Films with (0001) faces: calculated density of states near the Fermi level and maximum atomic spin moment

Calculations with WC in FLEUR give the density of states near the Fermi level and maximum atomic spin moment listed below for 9 films with (0001) faces. The structures entering these calculations were taken from an earlier relaxation with PBEsol.

| crystal | crystal structure | film | DOS within 0.2 eV of the Fermi level (states/eV per atom) | max. spin moment of an atom (μB) |
|---|---|---|---|---|
| Ti6AlPb(0001) | – | 10 Å, Al at the surface | 1.34 | 0.5 |
| CoNi3(0001) | P6_3/mmc | 6.0 Å | 1.47 | 1.9 |
| Co(0001) | P6_3/mmc | 13.9 Å | 0.87 | 1.7 |
| Ni(0001) | hcp | 16.1 Å | 1.98 | 0.7 |
| CoIr2(0001) | CdI2 type | 19.1 Å | 1.26 | 1.5 |
| Pr2O3(0001) | P-3m1 | 5.9 Å | 2.00 | 1.9 |
| VSi2(0001) | P6_422 | 12.6 Å | 0.63 | 0.9 |
| Ti6SnPb(0001) | – | 10 Å, Sn at the surface | 1.31 | 0.4 |
| Ti6InPb(0001) | – | 10 Å, In at the surface | 1.32 | 0.5 |

No clear connection between the maximum atomic spin moment and the density of states near the Fermi level can be seen among these crystals.